### Calculated band gaps for crystals of three elements

Using SIESTA 5.4.2 with PW91, we obtained the band gaps of 14 crystals of three elements, listed in the table below. All crystals entered the calculations in structures previously relaxed with PBEsol. The mean atomic mass listed here is derived from the formula rather than calculated. As usual for PW91, the calculated band gaps are likely smaller than measured ones.

```
crystal,structure,band gap (eV),mean atomic mass (u)
Y3InN4,C2/m,1.000,54.70
BaLaAl4,P6/mmm,0.000,64.03
Sn4SeS7,R3m,0.904,64.85
ScGaN2,Imma,0.000,35.67
LaScO3,P2_1/m,3.969,46.37
Ge6Te5S,P1,0.480,92.15
ZrTiN2,P-3m1,0.000,41.78
TiNbO4,P-4m2,0.000,34.13
Ni4Si3Ge,R3,0.000,48.96
Mn2CoNi,Pmmm,0.000,56.88
Zr3HfO8,P-4m2,4.060,48.35
LaTaO4,Cmc2_1,3.318,63.98
Sc3InN4,C2/c,1.043,38.21
Ga3InN4,C2/m,0.773,47.50
```

The mean atomic mass and the band gap show no clear relation in this table. Ni4Si3Ge and Zr3HfO8 nearly match in mean atomic mass (48.96 u and 48.35 u). In band gap they are clearly apart, with 0.000 eV for Ni4Si3Ge and 4.060 eV for Zr3HfO8.